# Crystals that contain scandium: band gap and formation energy

Calculations with PBE in VASP gave the band gap and formation energy of 10 crystals that contain scandium shown in the table.

```
crystal,band gap (eV),formation energy (eV/atom)
LuScO3 (P2/m),3.688,-3.52
ScAl2GaO6 (P-3m1),3.220,-2.82
ScBi3O6 (R3),2.352,-1.74
Y2ScBN4 (Cm),1.599,-1.25
Sc4AlInN6 (Cmmm),0.460,-1.33
Sc2AlGa2N5 (I4mm),0.381,-0.95
Y3Sc3GaN7 (R3m),0.295,-1.50
Sc2Ni2Br3N3 (P-6m2),0.000,-0.33
Sc4AlInOs2 (Pmmm),0.000,-0.51
ScP (rock salt),0.000,-1.51
```

A larger band gap mostly goes with a lower formation energy. The tendency does not hold for Y2ScBN4 compared with ScP. Although Y2ScBN4 has the larger band gap (1.599 eV, against 0.000 eV for ScP), its formation energy of -1.25 eV/atom is higher than the -1.51 eV/atom of ScP. Crystals that contain oxygen (3 entries) have a mean formation energy of -2.69 eV/atom, the others one of -1.05 eV/atom. The highest formation energy in the table is that of Sc2Ni2Br3N3 (-0.33 eV/atom), the lowest that of LuScO3 (-3.52 eV/atom).